# Point defects in crystals that contain niobium: density of states near the Fermi level, defect formation energy and outward shift of the neighbours

The table we put together listed the density of states near the Fermi level, defect formation energy and outward shift of the neighbours of 19 point defects in crystals that contain niobium, all calculated with PBEsol in the unnamed plane-wave code.

```
crystal     crystal structure                                                              defect  DOS within 0.4 eV of the Fermi level (states/eV per atom)  defect formation energy (eV)  mean outward shift of neighbours (Å)
TaNb2N3                 P-6m2                                 Nb-on-Ta antisite, cell of 24 atoms                                                       0.11                          0.00                                 0.010
TiTaNbO6                 C2/m                          Ta vacancy (site 2 of 2), cell of 35 atoms                                                       0.20                          2.50                                 0.201
Hf2Ta3NbN6              P-6m2                                 Nb-on-Hf antisite, cell of 48 atoms                                                       0.27                          0.93                                -0.013
TiNbC2                 P4/mmm                                        Ti vacancy, cell of 31 atoms                                                       0.28                          6.91                                 0.074
Nb2AsC               P6_3/mmc                                        Nb vacancy, cell of 31 atoms                                                       0.30                          3.46                                -0.023
HfNbW2O8                 P2/m                                         W vacancy, cell of 23 atoms                                                       0.31                          0.73                                 0.121
NbW2CN2                    C2                                  W-on-Nb antisite, cell of 24 atoms                                                       0.32                          1.81                                -0.021
TiTaNb2C4                P2/m                                 Nb-on-Ti antisite, cell of 32 atoms                                                       0.33                          0.79                                 0.025
TaNb2SiC4                P3m1                                 Ta-on-Si antisite, cell of 32 atoms                                                       0.41                         -0.19                                 0.106
Ta5NbC3                    Cm                          Ta vacancy (site 2 of 5), cell of 35 atoms                                                       0.43                          5.65                                 0.050
Nb2VWO8                  Cmm2                           O vacancy (site 4 of 4), cell of 23 atoms                                                       0.44                          5.89                                 0.038
Nb3S4                  P6_3/m                                        Nb vacancy, cell of 27 atoms                                                       0.44                         -0.42                                -0.039
Nb2CN                    Pmm2                  Nb vacancy (next to 4 C and 2 N), cell of 31 atoms                                                       0.46                          4.80                                 0.149
Nb2AlC               P6_3/mmc                                        Al vacancy, cell of 31 atoms                                                       0.46                          3.41                                -0.013
NbWTe4                      –   Nb-on-Te antisite (next to 2 Nb and 1 W), sheet, cell of 36 atoms                                                       0.48                          2.20                                -0.039
TiNbAl6                  C2/m          Al vacancy (next to 8 Al, 1 Nb and 3 Ti), cell of 23 atoms                                                       0.49                          2.80                                -0.040
Nb7Ru                  I4/mmm                                        Ru vacancy, cell of 31 atoms                                                       0.95                          3.13                                -0.005
Ta3Nb                   Fm-3m                                 Ta-on-Nb antisite, cell of 32 atoms                                                       1.28                          0.01                                 0.008
TiTa2NbCo8               P3m1  Nb-on-Ta antisite (next to 12 Co, 1 Nb and 3 Ti), cell of 36 atoms                                                       1.40                          0.18                                 0.002
```

The Ti vacancy in TiNbC2 stood out with the highest defect formation energy of the set, 6.91 eV, and the Nb vacancy in Nb3S4 with the lowest defect formation energy, -0.42 eV. Between outward shift of the neighbours and defect formation energy we found no clear relation in this table. Each defect was neutral, and its energy counted atoms as exchanged with the pure elements.